**Crystals of space group P4mm: density and mean nearest-neighbour distance**

This table lists the density and mean nearest-neighbour distance of 13 crystals of space group P4mm, which I calculated with RPBE in SIESTA 5.4.2. The mean atomic mass is not a result of the calculations. It follows directly from each formula.

```
crystal	density (g/cm³)	mean atomic mass (u)	mean nearest-neighbour distance (Å)
TiCuPtW	13.324	122.58	2.6596
TiCuRuW	11.122	99.08	2.6326
TiCuIrW	13.549	121.87	2.6230
TiNiCuW	10.449	88.49	2.5749
Al2NiRu	6.771	53.43	2.5568
Al10Co2Cu2Ir	4.760	47.13	2.5069
ZrSnPb2O6	7.944	72.03	2.1787
Ba2HfTiO6	6.832	59.70	2.1704
Ba2TiSnO6	6.114	53.72	2.1701
ZrHfPb2O6	8.565	78.01	2.1639
Mg2ZnCdO4	5.300	36.30	2.1488
BaTiO3	5.551	46.64	2.0967
BaSrTi2O6	5.194	41.67	2.0830
```

Of all the crystals here, TiCuIrW has the highest density (13.549 g/cm³) and Al10Co2Cu2Ir the lowest density (4.760 g/cm³). On the whole, a higher mean atomic mass goes with a higher density in this table.

Compare Al10Co2Cu2Ir with Mg2ZnCdO4. With 47.13 u against 36.30 u, Al10Co2Cu2Ir has a higher mean atomic mass, yet its density of 4.760 g/cm³ is lower than the 5.300 g/cm³ of Mg2ZnCdO4. The larger volume per atom of Al10Co2Cu2Ir explains why it is less dense than Mg2ZnCdO4 despite its heavier atoms. It is 16.44 Å³, while that of Mg2ZnCdO4 is 11.37 Å³. Because density is mean atomic mass divided by volume per atom, this is the whole reason. I split the table into the 4 crystals that contain tungsten and the others. The mean density is 12.111 g/cm³ for the first group and 6.337 g/cm³ for the second. The densities here are likely slightly too low, because RPBE usually gives slightly larger volumes than those measured. I should point out that these calculations say nothing about whether every crystal listed can actually be made. Some are known only on paper.